Calculated values of the elastic constant C44 and Poisson's ratio are reported for 9 crystals of three elements. GPAW was used throughout, with PBE as the method.

| crystal | structure | C44 (GPa) | Poisson's ratio |
|---|---|---|---|
| Na4I3Cl | Pm-3m | 7.7 | 0.266 |
| RbGeBr3 | cubic perovskite | 8.4 | 0.279 |
| NaGa2Cd | Heusler | 15.0 | 0.412 |
| Sr4As2O | I4/mmm | 28.6 | 0.220 |
| Zn4TeSe3 | P-43m | 34.9 | 0.291 |
| ZrGeO4 | I-4m2 | 42.3 | 0.352 |
| TiTaRu2 | Heusler | 87.3 | 0.358 |
| SiGeO4 | I-4m2 | 117.3 | 0.268 |
| HfMoN2 | P-6m2 | 179.6 | 0.240 |

The elastic constant C44 ranges from 7.7 GPa for Na4I3Cl to 179.6 GPa for HfMoN2. When the Poisson's ratio is compared with the elastic constant C44, no clear pattern emerges.